## Electron affinity and ionisation energy for a set of films that contain silicon

This table gives the electron affinity and ionisation energy for 8 films that contain silicon. The values come from calculations with r2SCAN+D3(BJ), done in VASP. These calculations start from structures relaxed with r2SCAN.

```
crystal	crystal structure	film	electron affinity (eV)	ionisation energy (eV)
SiGe3(010)	Imm2	13.1 Å, H-capped	3.64	4.4
Li2SiO3(110)	Cmc2_1	4.7 Å	1.38	5.9
Cu2SiO4(101)	I-42m	3.9 Å	6.67	7.0
SiO2(0001)	P3_221	7.3 Å	4.45	8.8
Mg2Si(110)	antifluorite	11.2 Å	3.48	4.1
NaAlSi(100)	P4/nmm	12.3 Å	3.27	3.4
SiGeO4(001)	P-42_1m	11.2 Å	5.03	6.7
CaSiGe(11-20)	R3m	9.7 Å	3.15	3.2
```

In most cases, a higher ionisation energy goes with a larger electron affinity. The tendency fails for Li2SiO3(110) and Mg2Si(110). Of the two, Li2SiO3(110) has the higher ionisation energy, with 5.9 eV against 4.1 eV. But the electron affinity of Li2SiO3(110) is smaller: 1.38 eV against 3.48 eV.